Each row is one of 13 germanium-doped crystals. The columns give distance to the site's neighbours, maximum gap near the Fermi level and change in volume per atom. Every value was calculated with r2SCAN, using VASP 6.6.1.

```json
[
  {"crystal": "AlInP2", "crystal structure": "P-4m2", "defect": "Ge-doped, cell of 32 atoms", "mean distance to neighbours (Å)": 2.44, "max. gap near the Fermi level (eV)": 0.96, "change in volume (%)": 0.47},
  {"crystal": "Na3BiSe4", "crystal structure": "I-43m", "defect": "Ge-doped, cell of 32 atoms", "mean distance to neighbours (Å)": 2.37, "max. gap near the Fermi level (eV)": 1.40, "change in volume (%)": -2.64},
  {"crystal": "MgGa2SnAs4", "crystal structure": "I-42m", "defect": "Ge-doped, cell of 32 atoms", "mean distance to neighbours (Å)": 2.53, "max. gap near the Fermi level (eV)": 0.48, "change in volume (%)": 0.90},
  {"crystal": "Al4C3", "crystal structure": "R-3m", "defect": "Ge-doped, cell of 28 atoms", "mean distance to neighbours (Å)": 2.14, "max. gap near the Fermi level (eV)": 1.00, "change in volume (%)": 1.10},
  {"crystal": "AlAgO2", "crystal structure": "Pna2_1", "defect": "Ge-doped, cell of 32 atoms", "mean distance to neighbours (Å)": 1.76, "max. gap near the Fermi level (eV)": 1.06, "change in volume (%)": 1.84},
  {"crystal": "Ga3AlAs4", "crystal structure": "Pmm2", "defect": "Ge-doped, cell of 32 atoms", "mean distance to neighbours (Å)": 2.52, "max. gap near the Fermi level (eV)": 1.01, "change in volume (%)": 1.03},
  {"crystal": "HfSiO4", "crystal structure": "I4_1/amd", "defect": "Ge-doped, cell of 36 atoms", "mean distance to neighbours (Å)": 2.09, "max. gap near the Fermi level (eV)": 1.63, "change in volume (%)": 4.67},
  {"crystal": "GaAl3N4", "crystal structure": "Cm", "defect": "Ge-doped, cell of 32 atoms", "mean distance to neighbours (Å)": 2.00, "max. gap near the Fermi level (eV)": 3.59, "change in volume (%)": 1.22},
  {"crystal": "Sb4Te5Se", "crystal structure": "P-1", "defect": "Ge-doped, cell of 30 atoms", "mean distance to neighbours (Å)": 3.00, "max. gap near the Fermi level (eV)": 0.39, "change in volume (%)": -2.21},
  {"crystal": "Si5SnC6", "crystal structure": "P31m", "defect": "Ge-doped, cell of 36 atoms", "mean distance to neighbours (Å)": 1.99, "max. gap near the Fermi level (eV)": 2.81, "change in volume (%)": 0.77},
  {"crystal": "Al3GaSb4", "crystal structure": "R3m", "defect": "Ge-doped, cell of 32 atoms", "mean distance to neighbours (Å)": 2.49, "max. gap near the Fermi level (eV)": 0.92, "change in volume (%)": -1.41},
  {"crystal": "LiTaO3", "crystal structure": "R3c", "defect": "Ge-doped, cell of 40 atoms", "mean distance to neighbours (Å)": 2.28, "max. gap near the Fermi level (eV)": 2.45, "change in volume (%)": 3.43},
  {"crystal": "AlGa3Sb4", "crystal structure": "P-43m", "defect": "Ge-doped, cell of 32 atoms", "mean distance to neighbours (Å)": 2.72, "max. gap near the Fermi level (eV)": 0.27, "change in volume (%)": 0.96}
]
```

Ge-doped GaAl3N4 has the largest maximum gap near the Fermi level in the table: 3.59 eV. Ge-doped AlGa3Sb4 has the smallest: 0.27 eV. The distance to the site's neighbours and the maximum gap near the Fermi level tend to move in opposite directions. Crystals with a larger distance to the site's neighbours mostly have a smaller maximum gap near the Fermi level. Ge-doped LiTaO3 goes against this trend. Its distance to the site's neighbours is larger than that of Ge-doped AlAgO2, 2.28 Å against 1.76 Å. Yet its maximum gap near the Fermi level is larger, 2.45 eV against 1.06 eV. Of the crystals listed, 3 contain antimony. On average, their maximum gap near the Fermi level is 0.53 eV. For the others it is 1.64 eV.